The values below are calculated with r2SCAN in VASP and cover the band gap and electron affinity of 13 films that contain titanium. The calculations start from structures relaxed with PBEsol.

| crystal | crystal structure | film | band gap (eV) | electron affinity (eV) |
|---|---|---|---|---|
| BaSrTiO4(100) | I4mm | 9.8 Å | 2.1 | 1.82 |
| RbTiPBr2(11-20) | P-6m2 | 4.2 Å | 0.7 | 2.89 |
| TiAlN2(11-20) | P3m1 | 6.3 Å | 0.7 | 2.93 |
| Ti3Ta2O10(001) | – | 7 Å, Ta at the surface | 0.3 | 3.31 |
| TiTl2F6(11-20) | P-3m1 | 8.8 Å | 3.9 | 4.10 |
| TiGeO4(100) | Pmn2_1 | 8.7 Å | 2.7 | 4.13 |
| Hf2Ti2SO7(100) | – | 8 Å, S at the surface | 3.3 | 4.36 |
| TiO2(001) | P2_1/c | 12.3 Å | 3.1 | 4.91 |
| ZrTiS4(010) | P2_1/m | 3.7 Å | 1.7 | 4.95 |
| Ti2SO3(001) | – | 9 Å, S at the surface | 2.3 | 5.16 |
| TiSnO4(010) | Cmmm | 13.3 Å | 2.3 | 5.35 |
| TiVO4(100) | Cmmm | 6.4 Å | 0.6 | 5.59 |
| Ti3S2O4(001) | – | 7 Å, S at the surface | 1.3 | 5.82 |

We find no clear connection between the band gap and the electron affinity of these crystals. Averaged over the 4 crystals that contain sulfur, the electron affinity is 5.07 eV, compared with 3.89 eV for the rest.